For 13 crystals of space group Pmn2_1 we now have shear modulus, minimum optical phonon frequency and density, calculated at the PET-OMat-S level in UPET. They are all in the table.

```
crystal	shear modulus (GPa)	min. optical phonon at Γ (cm⁻¹)	density (g/cm³)
ZnCu2PbS4	22.7	40.51	5.18
InPd2Sb	24.1	60.78	9.32
ZrRuSi2	58.1	69.73	6.73
HfTaSiGe	57.2	71.44	10.81
NiPdSn2	29.9	72.90	9.04
TiAlPdAs	30.9	79.13	6.20
ScNbGe2	58.3	87.67	6.54
Ru2SiGe	91.1	110.76	8.78
ZrMnSi2	81.6	121.71	5.71
Ni2SiGe	56.3	122.79	7.04
HfVSi2	95.9	124.21	7.83
HfTiB2	156.5	138.78	8.68
ScVSi2	83.3	157.09	4.08
```

We see no clear connection between minimum optical phonon frequency and density for these crystals.